### On the density of states near the Fermi level and defect formation energy of point defects in crystals that contain titanium

We calculated the density of states near the Fermi level and defect formation energy of 9 point defects in crystals that contain titanium with PBEsol, running Quantum ESPRESSO 7.5, and the values are set out in the table below.

| crystal | crystal structure | defect | DOS within 0.4 eV of the Fermi level (states/eV per atom) | defect formation energy (eV) |
|---|---|---|---|---|
| TiTaSi4 | Amm2 | Si vacancy (site 4 of 4), cell of 29 atoms | 0.3 | 0.424 |
| Ba2TiNbO6 | P4/mmm | O vacancy (next to 2 Ti), cell of 29 atoms | 0.3 | 6.025 |
| ZrTi3C3N | R3m | Ti vacancy (site 3 of 3), cell of 31 atoms | 0.2 | 7.328 |
| Ti3Ag | P6_3/mmc | N interstitial, cell of 25 atoms | 1.4 | -4.538 |
| Ti4MoN5 | C2/m | Ti vacancy (site 2 of 2), cell of 29 atoms | 0.4 | 3.102 |
| ZrTi3N4 | Pm-3m | Ti-on-Zr antisite, cell of 32 atoms | 0.4 | -0.518 |
| Hf2Ti4C3N3 | Cm | Hf vacancy (next to 2 C and 4 N), cell of 35 atoms | 0.2 | 5.423 |
| ZrTiSi4 | Amm2 | Zr-on-Ti antisite, cell of 30 atoms | 0.3 | -0.094 |
| TiNbC2 | R-3m | Nb vacancy, cell of 27 atoms | 0.3 | 6.703 |

- In most cases, a crystal with a higher defect formation energy than another had a lower density of states near the Fermi level.
- An exception was found in the Ti vacancy in Ti4MoN5 and the Zr-on-Ti antisite in ZrTiSi4. Although the defect formation energy was higher for the Ti vacancy in Ti4MoN5 (3.102 eV) than for the Zr-on-Ti antisite in ZrTiSi4 (-0.094 eV), the density of states near the Fermi level of the Ti vacancy in Ti4MoN5 was higher: 0.4 states/eV per atom against 0.3 states/eV per atom.
- Of all the crystals listed, the Ti vacancy in ZrTi3C3N had the highest defect formation energy and the N interstitial in Ti3Ag the lowest.
- Averaged over the 3 crystals that contain carbon, the defect formation energy came to 6.485 eV, against 0.734 eV for the remaining crystals.

Energies of the neutral defects were calculated for atoms exchanged with the pure elements.